Calculated ionisation energy, minimum direct gap and electron affinity are given here for 8 films that contain selenium. The method is vdW-DF-cx, and the program is SIESTA. Before these calculations, all structures were relaxed with PBEsol.

```json
[
  {"crystal": "CsGaSe3(010)", "crystal structure": "P2_1/c", "film": "12.8 Å", "ionisation energy (eV)": 4.12, "minimum direct gap (eV)": 2.02, "electron affinity (eV)": 2.148},
  {"crystal": "LiAgSe(100)", "crystal structure": "P2_1", "film": "4.1 Å", "ionisation energy (eV)": 4.06, "minimum direct gap (eV)": 1.90, "electron affinity (eV)": 2.567},
  {"crystal": "CdPbSeS(11-20)", "crystal structure": "R3m", "film": "6.1 Å", "ionisation energy (eV)": 5.12, "minimum direct gap (eV)": 2.15, "electron affinity (eV)": 3.034},
  {"crystal": "SnPbSeS(11-20)", "crystal structure": "R3m", "film": "8.4 Å", "ionisation energy (eV)": 4.42, "minimum direct gap (eV)": 1.04, "electron affinity (eV)": 3.502},
  {"crystal": "SnPb4Se5(100)", "crystal structure": "I4/mmm", "film": "8.6 Å", "ionisation energy (eV)": 4.49, "minimum direct gap (eV)": 0.87, "electron affinity (eV)": 3.677},
  {"crystal": "GaAgTeSe(010)", "crystal structure": "Cc", "film": "12.9 Å", "ionisation energy (eV)": 5.25, "minimum direct gap (eV)": 1.22, "electron affinity (eV)": 4.037},
  {"crystal": "Zn3Hg2SeS4(010)", "crystal structure": "Imm2", "film": "7.9 Å", "ionisation energy (eV)": 5.38, "minimum direct gap (eV)": 1.22, "electron affinity (eV)": 4.165},
  {"crystal": "MgZnSe2(10-10)", "crystal structure": "P6_3mc", "film": "10.6 Å", "ionisation energy (eV)": 6.19, "minimum direct gap (eV)": 1.62, "electron affinity (eV)": 4.565}
]
```

At 6.19 eV, MgZnSe2(10-10) has the highest ionisation energy in the table. At the other end stands LiAgSe(100), with 4.06 eV. The table shows a tendency. As the ionisation energy grows, the electron affinity mostly grows as well. One exception is CsGaSe3(010). Its ionisation energy of 4.12 eV exceeds the 4.06 eV of LiAgSe(100). Its electron affinity, 2.148 eV, is nevertheless smaller than the 2.567 eV of LiAgSe(100).